## Crystals that contain titanium: minimum direct gap and mean nearest-neighbour distance

The table below lists the minimum direct gap and mean nearest-neighbour distance of 10 crystals that contain titanium, calculated with PBEsol in VASP 6.6.1.

| crystal | structure | minimum direct gap (eV) | mean nearest-neighbour distance (Å) |
|---|---|---|---|
| Sr2TiI2N2 | I4/mmm | 0.49 | 2.52 |
| HfTi2GeO8 | P422 | 0.56 | 1.92 |
| La2TiSnO6 | R-3 | 1.17 | 2.09 |
| BaLiTiNbO6 | F-43m | 1.67 | 2.13 |
| BaSrHfTiO6 | P4/nmm | 1.79 | 2.15 |
| KLaZrTiO6 | P2/m | 2.39 | 2.11 |
| LaTiAlGeO6 | F-43m | 2.65 | 2.04 |
| TiO2 | P6_3/mmc | 3.30 | 1.81 |
| TiSi3O8 | P-4 | 4.48 | 1.64 |
| Li2TiF6 | P4_2/mnm | 4.61 | 1.91 |

On the whole, the minimum direct gap runs against the mean nearest-neighbour distance. Where the mean nearest-neighbour distance is larger, the minimum direct gap is usually smaller. Compare BaSrHfTiO6 with HfTi2GeO8. The former has the larger mean nearest-neighbour distance, 2.15 Å against 1.92 Å, but its minimum direct gap is larger, 1.79 eV against 0.56 eV. The mean nearest-neighbour distance ranges from 1.64 Å for TiSi3O8 to 2.52 Å for Sr2TiI2N2.